**Band gap, formation energy and effective electron mass of crystals that contain tin**

The band gap, formation energy and effective electron mass of 10 crystals that contain tin were calculated with PBEsol in VASP and are listed below. The mean atomic mass is not a calculated result. It follows from the formula.

```
crystal,band gap (eV),formation energy (eV/atom),electron mass (mₑ),mean atomic mass (u)
Al2SnO5 (Cmcm),3.2,-2.5461,0.4,31.58
Na8TiSn3O12 (C2),2.8,-1.9702,0.5,32.50
SnSiO4 (R-3m),2.8,-2.0459,0.5,35.13
GeSnF4 (C222_1),3.4,-2.1687,0.8,44.56
ScAgSn2O6 (I-42m),1.2,-1.7338,0.3,48.62
SiGeSn4N8 (Pm),0.8,-0.0601,0.2,49.12
HfGeSn2O8 (Immm),1.4,-2.1904,0.3,51.38
Cd2Sn3O8 (C2/m),1.1,-1.5490,0.2,54.53
ZrHf4SnO12 (I222),3.9,-2.9459,0.9,61.99
Cs2GeSnCl6 (P4/m),0.5,-1.4312,0.1,66.99
```

The band gap is largest for ZrHf4SnO12 (3.9 eV) and smallest for Cs2GeSnCl6 (0.5 eV). In most cases, the crystal with the larger band gap also has the larger effective electron mass. This does not hold for Al2SnO5 and Na8TiSn3O12. The band gap of Al2SnO5, 3.2 eV, exceeds the 2.8 eV of Na8TiSn3O12, but the effective electron mass of Al2SnO5 is smaller: 0.4 mₑ against 0.5 mₑ. Band gaps from PBEsol usually come out smaller than the measured ones.